### Crystals of four elements: density and mean nearest-neighbour distance

For 12 crystals of four elements, the table gives the density and mean nearest-neighbour distance as calculated with LDA in SIESTA 5.4.2. The mean atomic mass comes from the formula alone, not from the calculations.

| crystal | density (g/cm³) | mean atomic mass (u) | mean nearest-neighbour distance (Å) |
|---|---|---|---|
| AlCu2AgTe4 (I-42m) | 6.0 | 96.54 | 2.559 |
| GaAsTeSe2 (R3m) | 6.1 | 86.04 | 2.675 |
| Ti2Ta3WN6 (P3) | 11.8 | 75.54 | 2.023 |
| TiWCN (R3m) | 11.0 | 64.43 | 2.106 |
| Ga4SbAsP4 (R3m) | 4.5 | 59.95 | 2.388 |
| TiAl2Bi3O9 (P4/mmm) | 8.8 | 58.18 | 2.029 |
| Ba2TiSnO6 (P4/mmm) | 6.8 | 53.72 | 2.146 |
| ZrNb2CN2 (P3m1) | 7.9 | 52.84 | 2.209 |
| Na3LiZn2S4 (Imm2) | 3.0 | 33.49 | 2.441 |
| Ti2AlCuO6 (P4/mmm) | 4.5 | 28.23 | 2.005 |
| MgCdC2O6 (R-3) | 4.3 | 25.67 | 1.468 |
| Al3GaB2N6 (Cm) | 3.3 | 21.36 | 1.639 |

In most cases, a crystal whose mean nearest-neighbour distance is larger also has a higher mean atomic mass. Na3LiZn2S4 and Ti2Ta3WN6 run against this tendency. Na3LiZn2S4 has the larger mean nearest-neighbour distance, 2.441 Å against 2.023 Å, but its mean atomic mass, 33.49 u, is lower than the 75.54 u of Ti2Ta3WN6. For Ti2Ta3WN6, the mean nearest-neighbour distance is 2.023 Å and the mean atomic mass is 75.54 u. For Ti2AlCuO6, these are 2.005 Å and 28.23 u. The mean nearest-neighbour distance is nearly the same, the mean atomic mass clearly is not. Highest value of mean nearest-neighbour distance: GaAsTeSe2, 2.675 Å. Lowest value: MgCdC2O6, 1.468 Å.